Table of linear thermal expansion coefficient at 300 K and bulk modulus for crystals that contain antimony

This table holds calculated values, not measured ones: the linear thermal expansion coefficient at 300 K and bulk modulus of 18 crystals that contain antimony, obtained with PET-OMAD-S in UPET 0.3.1.

\begin{tabular}{lrrr}
\hline
crystal & structure & linear thermal expansion at 300 K (×10⁻⁶/K) & bulk modulus (GPa) \\
\hline
GaIn2Sb3 & P3m1 & 9.7 & 43.3 \\
In4SbAs2P & R3m & 5.1 & 51.9 \\
Mg2Ag2BiSb & P-4m2 & 18.3 & 58.9 \\
Al3GaSb4 & P-43m & 4.2 & 47.1 \\
CaAuSb & half-Heusler & 15.6 & 61.7 \\
In4SbAs3 & I-42m & 6.6 & 50.9 \\
CoSbS & P2\_13 & 9.0 & 127.2 \\
Ga2SbP & P3m1 & 6.4 & 60.8 \\
PdSbS & P2\_13 & 9.9 & 97.9 \\
BaAuSb & P6\_3/mmc & 14.6 & 48.7 \\
Al2InSb3 & Imm2 & 4.1 & 45.4 \\
PdSb2 & Pa-3 & 10.5 & 94.9 \\
Sc4SbP3 & Pm-3m & 10.1 & 93.7 \\
Al4SbAs3 & I-42m & 3.2 & 62.1 \\
B2SbP & P-4m2 & 4.3 & 130.4 \\
Al2SbP & R-3m & 20.6 & 79.8 \\
Mg2Cu2SnSb & P-4m2 & 17.6 & 69.4 \\
SrSb2O6 & P-31m & 5.5 & 92.7 \\
\hline
\end{tabular}

Of all the crystals here, B2SbP has the highest bulk modulus (130.4 GPa), while GaIn2Sb3 has the lowest (43.3 GPa). If I sort the crystals by bulk modulus, the linear thermal expansion coefficients at 300 K show no clear pattern along the list. I find almost the same bulk modulus for CaAuSb and Ga2SbP, 61.7 GPa against 60.8 GPa, while the linear thermal expansion coefficient at 300 K differs clearly: 15.6 ×10⁻⁶/K against 6.4 ×10⁻⁶/K. The mean bulk modulus is 47.9 GPa for the 4 crystals that contain indium and 80.4 GPa for all other crystals here.